Crystals of three elements: formation energy and mean nearest-neighbour distance

For 12 crystals of three elements, the formation energy and mean nearest-neighbour distance shown below come from calculations with PET-OMAD-S+D3(BJ), run in UPET 0.3.1.

| crystal | formation energy (eV/atom) | mean nearest-neighbour distance (Å) |
|---|---|---|
| ZnSiAs2 (I-42d) | -0.119 | 2.36 |
| MoTeSe (Pmma) | -0.465 | 2.56 |
| ZrRhAs (half-Heusler) | -1.024 | 2.59 |
| Ge5SnC6 (P31m) | 0.417 | 1.98 |
| ScAl2N3 (Cm) | -1.600 | 1.91 |
| Si5GeN8 (Pm) | -1.148 | 1.74 |
| GaAlP2 (P-4m2) | -0.440 | 2.34 |
| Cs2HfS3 (P2_1/m) | -1.640 | 2.73 |
| Zn2BrCl3 (P-6m2) | -0.915 | 2.36 |
| ZnBeSe2 (Pmc2_1) | -0.671 | 2.25 |
| NaHS (P4/nmm) | -0.760 | 1.83 |
| WSeS (C2/m) | -0.799 | 2.43 |

Ge5SnC6 tops the list for formation energy with 0.417 eV/atom, while Cs2HfS3 comes last with -1.640 eV/atom. Set side by side, the formation energies and mean nearest-neighbour distances in the table do not follow each other in any obvious way.